Crystals that contain copper: bulk modulus and basal-plane product of resistivity and mean free path

Calculations with PBEsol in the unnamed code give the bulk modulus and basal-plane product of resistivity and mean free path of the 11 crystals that contain copper listed here.

| crystal | structure | bulk modulus (GPa) | basal-plane product of resistivity and mean free path (×10⁻¹⁶ Ω m²) |
|---|---|---|---|
| TiCu | P4/mmm | 140.1 | 4.694 |
| Al2CuRu3 | P4/mmm | 226.9 | 5.266 |
| NbCu2Ir | P4/mmm | 217.2 | 5.618 |
| CuAgRu | P3m1 | 192.6 | 5.708 |
| NiCuSn | P3m1 | 110.8 | 8.006 |
| Zn2CuPd | P4/mmm | 149.8 | 8.170 |
| AlCuRu2 | I-4m2 | 228.6 | 8.257 |
| LiCu2 | P6/mmm | 88.8 | 9.027 |
| AlCuIrRu | P3m1 | 224.9 | 9.412 |
| Ti2CuRu | P4mm | 169.9 | 10.448 |
| InCu2Au | P3m1 | 119.1 | 11.836 |

The basal-plane product of resistivity and mean free path ranges from 4.694 ×10⁻¹⁶ Ω m² for TiCu to 11.836 ×10⁻¹⁶ Ω m² for InCu2Au. There is no obvious connection here between the basal-plane product of resistivity and mean free path and the bulk modulus. With 8.170 ×10⁻¹⁶ Ω m² and 8.257 ×10⁻¹⁶ Ω m², Zn2CuPd and AlCuRu2 are nearly matched in basal-plane product of resistivity and mean free path. In bulk modulus, however, they differ clearly: 149.8 GPa for Zn2CuPd and 228.6 GPa for AlCuRu2.